We calculated the lattice parameter a and minimum optical phonon frequency of 7 crystals with the half-Heusler structure. The method was PET-OMat-S, and the program was UPET. The results fill the table below.

```
crystal	a (Å)	min. optical phonon at Γ (cm⁻¹)
GaAuSi	6.096	78
HfPdSn	6.360	143
MnPdSb	6.220	155
MnPtSb	6.229	161
NiIrSi	5.558	177
MnNiSb	5.915	177
CoPtGe	5.672	183
```

The minimum optical phonon frequency ranges from 78 cm⁻¹ for GaAuSi up to 183 cm⁻¹ for CoPtGe. In most cases, the crystal with the higher minimum optical phonon frequency has the smaller lattice parameter a. MnPtSb and GaAuSi go against the trend. The minimum optical phonon frequency is 161 cm⁻¹ for MnPtSb and 78 cm⁻¹ for GaAuSi. But the lattice parameter a is 6.229 Å for MnPtSb and 6.096 Å for GaAuSi, so it is larger for MnPtSb.